Computed volume per atom, maximum zone-centre phonon frequency without LO shift and isotopically pure lattice thermal conductivity at 300 K: crystals that contain germanium

We calculated the volume per atom, maximum zone-centre phonon frequency without LO shift and isotopically pure lattice thermal conductivity at 300 K for 9 crystals that contain germanium and collected the results in the table below. The method was r2SCAN, and the program was the unnamed code.

| crystal | structure | volume per atom (Å³) | max. phonon at Γ, no LO shift (cm⁻¹) | lattice thermal conductivity at 300 K, single isotopes (W/(m K)) |
|---|---|---|---|---|
| Ge5Sn3 | R3m | 27.44 | 268.97 | 13 |
| ZnCu2GeTe4 | I-4 | 27.18 | 213.90 | 10 |
| Si5GeSn2 | Cmm2 | 23.74 | 454.44 | 43 |
| Si3Ge4Pb | R3m | 23.61 | 392.81 | 14 |
| SiGe3 | P-3m1 | 22.03 | 474.21 | 52 |
| Si7Ge | R3m | 20.44 | 509.85 | 83 |
| HfGe2N4 | R3m | 11.21 | 891.06 | 5 |
| ZrTiGe2O8 | Immm | 10.51 | 832.01 | 10 |
| HfGe2SnO8 | I-4 | 10.34 | 797.62 | 7 |

As a rule, a larger volume per atom went along with a lower maximum zone-centre phonon frequency without LO shift in this table. The rule was a tendency, and it had exceptions. Not all crystals followed this. Compared with HfGe2SnO8, HfGe2N4 had a larger volume per atom, 11.21 Å³ against 10.34 Å³, and still a higher maximum zone-centre phonon frequency without LO shift, 891.06 cm⁻¹ against 797.62 cm⁻¹. Looking down the maximum zone-centre phonon frequency without LO shift column, we found the largest value for HfGe2N4 (891.06 cm⁻¹) and the smallest for ZnCu2GeTe4 (213.90 cm⁻¹).